Table of elastic constant C33, elastic constant C11 and density for crystals that contain aluminium

I calculated the elastic constant C33, elastic constant C11 and density of 11 crystals that contain aluminium with PET-MAD-S 1.6, using UPET, and put the results in the table below.

```
crystal      structure  C33 (GPa)  C11 (GPa)  density (g/cm³)
AlGaAg2Te4         I-4      55.13         61              5.6
LiAlS2            P3m1      62.74         92              2.1
AlGa4In3As8       P3m1     133.74        108              5.2
Sc2Zr2Al3       P6/mmm     154.93        152              4.2
AlGa4As3N2         R3m     214.39        153              5.3
Al12CuAgIr2       P3m1     170.69        167              5.8
TiAl2Rh           P3m1     277.13        187              5.5
Al2InPN2          P3m1     280.14        198              4.2
Al3Pd4Sn            R3     212.27        215              8.4
InAlN2             R3m     375.61        297              5.5
Y2Al5N7           R-3m     530.70        420              4.9
```

As far as I can tell, the density doesn't follow the elastic constant C11 here, in either direction. I get the highest density for Al3Pd4Sn, 8.4 g/cm³, and the lowest density for LiAlS2, 2.1 g/cm³.